## Crystals that contain niobium, calculated maximum zone-centre phonon frequency without LO shift and elastic constant C13

For 13 crystals that contain niobium, we calculated the maximum zone-centre phonon frequency without LO shift and elastic constant C13 with LDA, using the unnamed plane-wave code. The results are collected in the table below.

| crystal | structure | max. phonon at Γ, no LO shift (cm⁻¹) | C13 (GPa) |
|---|---|---|---|
| SrNbSbS6 | P312 | 368 | 33.67 |
| Ta2NbN3 | R32 | 594 | 167.69 |
| YNbSiGeS8 | I-4m2 | 599 | 59.57 |
| TiTaNbC3 | P3m1 | 674 | 194.52 |
| Cs2TaNbO6 | P4/mmm | 691 | 102.58 |
| TaNbC2 | P-6m2 | 708 | 150.83 |
| NbSiC2 | P6_3mc | 718 | 118.83 |
| Rb2TaNbO6 | P4/mmm | 792 | 89.47 |
| NaLiTaNbO6 | R3 | 924 | 77.73 |
| NbAlSiGeO8 | I-4m2 | 1020 | 168.59 |
| ScNbSiGeO8 | I-4m2 | 1022 | 157.18 |
| YNbSiGeO8 | I-4m2 | 1045 | 145.05 |
| LuNbSiGeO8 | I-4m2 | 1045 | 149.42 |

In this table, the maximum zone-centre phonon frequency without LO shift and the elastic constant C13 show no clear relation. The maximum zone-centre phonon frequency without LO shift barely separates Ta2NbN3 and YNbSiGeS8, at 594 cm⁻¹ and 599 cm⁻¹. The elastic constant C13 does: 167.69 GPa against 59.57 GPa.